We calculated the volume per atom, density of states near the Fermi level and density of 15 crystals of four elements with PBEsol. The runs were done in the unnamed code. The table shows the results. Mean atomic mass is fixed by the formula. It is not an output of the calculations.

| crystal | structure | volume per atom (Å³) | DOS within 0.2 eV of the Fermi level (states/eV per atom) | density (g/cm³) | mean atomic mass (u) |
|---|---|---|---|---|---|
| Cs2AgPBr6 | P4/mmm | 30.4 | 0.14 | 4.8 | 88.4 |
| CdHgSn2S4 | P3m1 | 25.6 | 0.20 | 5.5 | 84.8 |
| In2Ni2SnSb | P-4m2 | 19.6 | 0.44 | 8.3 | 97.9 |
| AlGaSbN | P3m1 | 17.9 | 0.26 | 5.4 | 58.1 |
| Si2GeSnC2 | Imm2 | 14.9 | 0.25 | 5.0 | 45.3 |
| LuYAl4C4 | P4/m | 14.7 | 0.29 | 4.7 | 42.0 |
| HfMoSiC | R3m | 14.0 | 0.42 | 9.4 | 78.6 |
| MgCd2NiO4 | P3m1 | 13.6 | 0.23 | 5.7 | 46.5 |
| SrZnOsO4 | I4mm | 12.8 | 0.43 | 7.5 | 58.2 |
| HfWMoC2 | R3m | 12.4 | 0.67 | 12.9 | 96.5 |
| VWSiC | Pmm2 | 12.3 | 0.57 | 9.3 | 68.7 |
| Zr3HfCN3 | Pm-3m | 11.9 | 0.28 | 8.8 | 63.3 |
| Zr2TiNbN4 | P4/mmm | 10.9 | 0.40 | 7.2 | 47.4 |
| Hf2V2CN3 | C2/m | 10.2 | 0.49 | 10.4 | 64.1 |
| Ti3NbCN3 | R3m | 9.8 | 0.38 | 6.2 | 36.3 |

The density of states near the Fermi level ranges from 0.14 states/eV per atom for Cs2AgPBr6 to 0.67 states/eV per atom for HfWMoC2. The density and the density of states near the Fermi level tend to rise together. A higher density mostly goes with a higher density of states near the Fermi level. Compare CdHgSn2S4 and LuYAl4C4. CdHgSn2S4 has a higher density, 5.5 g/cm³ against 4.7 g/cm³. Yet its density of states near the Fermi level is lower, 0.20 states/eV per atom against 0.29 states/eV per atom. Among the crystals, 4 contain hafnium. On average, their density of states near the Fermi level is 0.47 states/eV per atom. The remaining crystals average 0.33 states/eV per atom.